Results for films that contain arsenic: band gap and electron affinity

Calculations with PBE in Quantum ESPRESSO were carried out for 8 films that contain arsenic. The table gives the resulting band gap and electron affinity.

| crystal | crystal structure | film | band gap (eV) | electron affinity (eV) |
|---|---|---|---|---|
| Al3Ga3Bi2SbAs3(010) | Cm | 12.8 Å | 0.54 | 3.9 |
| InAs(110) | zinc blende | 6.6 Å | 0.54 | 4.4 |
| Ga2In3As3P2(11-20) | R3m | 6.3 Å | 0.60 | 4.5 |
| In5SbAsP3(11-20) | R3m | 6.5 Å | 0.62 | 4.4 |
| In5As2P3(100) | I-4m2 | 4.3 Å | 1.55 | 3.6 |
| Ga5As4P(11-20) | R3m | 4.0 Å | 1.59 | 3.7 |
| GaIn2As2P(100) | Imm2 | 4.2 Å | 1.61 | 3.6 |
| Al5SbAs3P(11-20) | R3m | 4.1 Å | 1.88 | 3.7 |

As a rule, the crystals whose electron affinity is larger are those whose band gap is smaller. The tendency is not without exceptions. The tendency does not hold for Al5SbAs3P(11-20) and In5As2P3(100): with 3.7 eV the electron affinity of Al5SbAs3P(11-20) is larger than the 3.6 eV of In5As2P3(100), while the band gap of Al5SbAs3P(11-20), 1.88 eV, is larger than that of In5As2P3(100), 1.55 eV. For the 5 crystals that contain indium, the electron affinity averages 4.1 eV. The corresponding figure for the other crystals is 3.8 eV.